The maximum shift of a host atom, density of states near the Fermi level and defect formation energy in this table rest on calculations with PBE in VASP and cover 14 point defects in crystals that contain carbon.

| crystal | crystal structure | defect | max. shift of a host atom (Å) | DOS within 0.4 eV of the Fermi level (states/eV per atom) | defect formation energy (eV) |
|---|---|---|---|---|---|
| Zr4AlGaC2 | P-6m2 | Zr vacancy (site 2 of 2), cell of 31 atoms | 0.2 | 0.51 | 5.53 |
| ZrHf2CN2 | I4/mmm | Zr vacancy, cell of 29 atoms | 0.1 | 0.25 | 5.38 |
| TaNb3C4 | Pm-3m | Nb vacancy, cell of 31 atoms | 0.1 | 0.34 | 4.54 |
| HfNbCN | P4/mmm | N vacancy, cell of 31 atoms | 0.1 | 0.36 | 2.91 |
| Hf2TiCN2 | P-3m1 | N vacancy, cell of 23 atoms | 0.1 | 0.34 | 2.85 |
| Hf5CN4 | R-3m | N interstitial, cell of 31 atoms | 0.2 | 0.25 | 2.68 |
| ZrWBC | R3m | W-on-Zr antisite, cell of 28 atoms | 0.1 | 0.35 | 1.96 |
| Ti3CN2 | P-3m1 | C-on-N antisite, cell of 24 atoms | 0.0 | 0.34 | 1.55 |
| HfTi5C3N3 | Pm | C vacancy (site 2 of 3), cell of 23 atoms | 0.1 | 0.35 | 1.24 |
| NbAlWC | P-6m2 | W vacancy, cell of 31 atoms | 0.1 | 0.38 | 1.19 |
| Si7C | Amm2 | C vacancy, cell of 31 atoms | 0.3 | 0.21 | 0.99 |
| TiTaNbC3 | I4mm | Ti-on-Nb antisite, cell of 30 atoms | 0.0 | 0.32 | -0.67 |
| Ti2CN | R-3m | N-on-C antisite, cell of 28 atoms | 0.0 | 0.34 | -1.68 |
| TiAlC2 | R-3m | Ti-on-Al antisite, cell of 28 atoms | 0.0 | 0.41 | -2.52 |

No clear pattern connects the densities of states near the Fermi level in this table with the maximum shifts of a host atom. The table places the Zr vacancy in Zr4AlGaC2 at the top in density of states near the Fermi level with 0.51 states/eV per atom and the C vacancy in Si7C at the bottom with 0.21 states/eV per atom.

All defects carry no charge. Their energies assume that atoms are exchanged with the pure elements.